The table lists the minimum direct gap and mean nearest-neighbour distance of 16 crystals of space group Pm, which we calculate with PBE in CP2K. We add the mean atomic mass from the formula. It is not a result of the calculations.

```
crystal	minimum direct gap (eV)	mean atomic mass (u)	mean nearest-neighbour distance (Å)
Sc2Sb2Te5Se	0.9	105	2.89
Cd3PbSe2S2	1.3	96	2.63
Zr3HfSe8	0.7	90	2.72
Cd4Se3S	0.6	90	2.63
TaNbBi2O8	2.6	68	2.06
Zn4Se3S	1.2	66	2.43
AlGaSbP	0.2	62	2.47
Hf3Si3N8	2.2	52	1.83
Al4SbAs2P	0.7	51	2.47
LaLuSc2O6	3.4	50	2.12
K2Y2S3O	2.4	46	2.66
TaNbAs2O8	2.2	46	1.91
Ge2SnN4	0.9	46	1.89
Y2AlGaN4	1.4	41	2.02
Ti3SiO8	2.8	25	1.78
Li6WSiO8	3.5	24	1.80
```

We see mean nearest-neighbour distance and mean atomic mass move together in most rows: a crystal with a larger mean nearest-neighbour distance usually has a higher mean atomic mass. K2Y2S3O and TaNbBi2O8 go against this tendency. The mean nearest-neighbour distance of K2Y2S3O is larger (2.66 Å against 2.06 Å), yet its mean atomic mass is lower (46 u against 68 u). With almost equal mean nearest-neighbour distance, 2.63 Å for Cd4Se3S and 2.66 Å for K2Y2S3O, the two crystals still differ clearly in mean atomic mass (90 u and 46 u). Of all entries, Sc2Sb2Te5Se shows the largest mean nearest-neighbour distance (2.89 Å) and Ti3SiO8 the smallest mean nearest-neighbour distance (1.78 Å).